Listed here are formation energy and maximum atomic spin moment for 16 crystals of space group I422. The values were obtained from calculations with PBE+U in VASP.

| crystal | formation energy (eV/atom) | max. spin moment of an atom (μB) |
|---|---|---|
| Gd8Hf2CuSb5 | −0.70 | 7.14 |
| Gd10NiSb5 | −0.78 | 7.23 |
| CdNi2F8 | −1.96 | 1.15 |
| CaNi2F8 | −2.45 | 1.13 |
| Fe2PbF8 | −2.49 | 4.41 |
| MgCo2F8 | −2.49 | 3.19 |
| BaFe2F8 | −2.92 | 4.40 |
| CaFe2F8 | −2.92 | 4.41 |
| NaLuNi2F8 | −3.11 | 1.84 |
| KLuCo2F8 | −3.14 | 2.79 |
| BaCr2F8 | −3.14 | 2.95 |
| NaLuCo2F8 | −3.15 | 2.80 |
| CaCr2F8 | −3.15 | 2.96 |
| NaLaMn2F8 | −3.45 | 4.68 |
| KLuMn2F8 | −3.46 | 4.67 |
| LiYMn2F8 | −3.46 | 4.70 |

Of the listed crystals, Gd10NiSb5 has the largest maximum atomic spin moment, at 7.23 μB, and CaNi2F8 the smallest, at 1.13 μB. In these data, the maximum atomic spin moment gives no clear indication of the formation energy.